Listed here are effective hole mass, band gap and effective electron mass for 13 crystals that contain selenium. They were obtained from calculations with VASP 6.6.1 at the PBE+rVV10L level. Structures were taken from a prior relaxation with PBE+D3(BJ).

| crystal | structure | hole mass (mₑ) | band gap (eV) | electron mass (mₑ) |
|---|---|---|---|---|
| TeSe5 | C2 | 0.182 | 0.3 | 0.077 |
| GaIn3Se3S | P3m1 | 0.138 | 0.4 | 0.080 |
| Ga3InSe4 | P3m1 | 0.158 | 0.5 | 0.084 |
| AlGa3In4Se4S4 | Pm | 0.259 | 0.7 | 0.134 |
| AlGaIn2Se2S2 | Pm | 0.290 | 1.0 | 0.149 |
| As2Se3 | C2/m | 0.265 | 0.5 | 0.212 |
| Se5O | C2 | 0.451 | 0.6 | 0.383 |
| WMoTe2Se2 | P3m1 | 1.026 | 0.6 | 0.453 |
| Al4Se3S | P3m1 | 0.451 | 1.1 | 0.477 |
| Al2AsPSe4S4 | P2 | 0.876 | 1.3 | 0.661 |
| AlAsSe2S2 | P-4 | 0.622 | 1.1 | 0.693 |
| AlPSe2S2 | P-4 | 0.941 | 1.6 | 0.753 |
| Al2AsPSe4S4 | P-4 | 0.888 | 1.3 | 1.033 |

There is a tendency for the effective electron mass to be larger in crystals whose band gap is larger, with some exceptions. AlGaIn2Se2S2 and WMoTe2Se2 do not follow this tendency. AlGaIn2Se2S2 has the larger band gap (1.0 eV against 0.6 eV), but its effective electron mass (0.149 mₑ) is smaller than that of WMoTe2Se2 (0.453 mₑ). The same inconsistency appears for AlGa3In4Se4S4 relative to As2Se3. AlGa3In4Se4S4 has the larger band gap (0.7 eV vs. 0.5 eV), whereas its effective electron mass is smaller (0.134 mₑ vs. 0.212 mₑ).